The mean nearest-neighbour distance and minimum direct gap shown here for 14 single layers come from SCAN calculations run in GPAW 26.7.0.

| crystal | mean nearest-neighbour distance (Å) | minimum direct gap (eV) |
|---|---|---|
| GaSe | 2.4487 | 2.54 |
| PtS2 | 2.3764 | 2.33 |
| InBiS3 | 2.6636 | 2.05 |
| SnSe2 | 2.7119 | 1.42 |
| InTe | 2.7955 | 1.92 |
| GeSeS | 2.4677 | 0.96 |
| CuI | 2.5688 | 2.51 |
| GaS | 2.3432 | 2.94 |
| GaTe | 2.5453 | 2.20 |
| AlS | 2.3133 | 3.07 |
| InBiTe3 | 2.9961 | 1.13 |
| InSe | 2.6421 | 2.01 |
| MoSeS | 2.4457 | 1.66 |
| InCuTe2 | 2.7758 | 0.95 |

The minimum direct gap ranges from 0.95 eV for InCuTe2 up to 3.07 eV for AlS. The mean nearest-neighbour distance and the minimum direct gap mostly move in opposite directions, so a larger mean nearest-neighbour distance usually means a smaller minimum direct gap. InBiS3 and GeSeS go against the trend. With 2.6636 Å against 2.4677 Å, InBiS3 has the larger mean nearest-neighbour distance, yet its minimum direct gap of 2.05 eV is larger than the 0.96 eV of GeSeS. Although the mean nearest-neighbour distance of InTe (2.7955 Å) is close to that of InCuTe2 (2.7758 Å), the minimum direct gap is quite different: 1.92 eV for InTe and 0.95 eV for InCuTe2. The 3 crystals that contain gallium have a mean minimum direct gap of 2.56 eV, the others one of 1.82 eV.